## A table of defect formation energy and maximum shift of a host atom for fluorine interstitials

What we had here were 21 fluorine interstitials, and for each of them we calculated the defect formation energy and maximum shift of a host atom with PBEsol, using Quantum ESPRESSO 7.5.

| crystal | crystal structure | defect | defect formation energy (eV) | max. shift of a host atom (Å) |
|---|---|---|---|---|
| CaF2 | fluorite | F interstitial, cell of 25 atoms | 1.12 | 0.084 |
| SiO2 | P4_2/mnm | F interstitial, cell of 25 atoms | 5.33 | 0.724 |
| Al2S3 | R-3c | F interstitial, cell of 31 atoms | −0.45 | 0.603 |
| In2CdSe4 | P-42m | F interstitial, cell of 29 atoms | −1.57 | 0.207 |
| Rb4TiPtF12 | P-3m1 | F interstitial, cell of 37 atoms | 0.87 | 0.769 |
| SiC | P6_3mc | F interstitial, cell of 33 atoms | 1.93 | 0.085 |
| LiPtF6 | R-3 | F interstitial, cell of 33 atoms | 1.30 | 0.406 |
| ScAl2N3 | Cm | F interstitial, cell of 37 atoms | −0.65 | 0.140 |
| ZnF2 | P4_2/mnm | F interstitial, cell of 25 atoms | 4.70 | 0.928 |
| AlGaB4N6 | Pm | F interstitial, cell of 25 atoms | 2.78 | 0.150 |
| BeO | wurtzite | F interstitial, cell of 37 atoms | 3.96 | 0.812 |
| Ga2InN3 | P-3m1 | F interstitial, cell of 25 atoms | 1.77 | 0.753 |
| MgZnO2 | P-6m2 | F interstitial, cell of 33 atoms | −0.48 | 0.154 |
| Y3AlN4 | P-43m | F interstitial, cell of 33 atoms | −4.20 | 2.115 |
| Ga5SbAs4 | R3m | F interstitial, cell of 31 atoms | −2.09 | 0.224 |
| In4AsN3 | P-43m | F interstitial, cell of 33 atoms | −2.36 | 0.076 |
| PbHCl | P6_3/mmc | F interstitial, cell of 25 atoms | −2.49 | 1.544 |
| K4PtGeF12 | P-3m1 | F interstitial, cell of 37 atoms | 0.92 | 1.252 |
| ScAs | rock salt | F interstitial, cell of 33 atoms | −1.55 | 0.262 |
| Cu2O | Pn-3m | F interstitial, cell of 25 atoms | −1.72 | 0.426 |
| InAgSe2 | P-4m2 | F interstitial, cell of 33 atoms | −1.19 | 0.266 |

We looked for a link between defect formation energy and maximum shift of a host atom and, for these crystals, did not find a clear one. For the defects, we used neutral charge states and energies relative to the pure elements, with which atoms were exchanged.